### Shortest interatomic distance and volume per atom across crystals that contain aluminium

Take 15 crystals that contain aluminium. Their shortest interatomic distance and volume per atom were worked out with PBEsol in the unnamed code, and that is what the table shows. Unlike the other columns, the mean atomic mass follows from the formula alone.

```
crystal,structure,shortest distance (Å),volume per atom (Å³),mean atomic mass (u)
ScAl,CsCl type,2.898,18.7,36.0
ScAl2,cubic Laves,2.661,17.8,33.0
Al4W,Cm,2.541,15.8,58.4
Al2Cu,Fm-3m,2.480,15.7,39.2
TiAl2,Cmmm,2.696,15.5,33.9
AlPt3,I4/mcm,2.576,14.6,153.1
Al3Ni,Pnma,2.429,14.4,34.9
Al2Ru,Fddd,2.566,13.7,51.7
Ti2AlC,P6_3/mmc,2.090,13.6,33.7
AlOs,CsCl type,2.592,13.4,108.6
AlRu,CsCl type,2.578,13.2,64.0
AlCo,CsCl type,2.445,11.2,43.0
AlNi3,P6_3/mmc,2.466,10.9,50.8
LaAlO3,R-3c,1.899,10.8,42.8
AlN,wurtzite,1.891,10.5,20.5
```

Looking across the table, a larger volume per atom tends to come with a larger shortest interatomic distance. Compare Al2Cu with AlOs. The volume per atom is larger for Al2Cu (15.7 Å³ against 13.4 Å³), but the shortest interatomic distance of Al2Cu is smaller (2.480 Å against 2.592 Å). If you run down the column, ScAl has the largest shortest interatomic distance at 2.898 Å, and AlN has the smallest at 1.891 Å.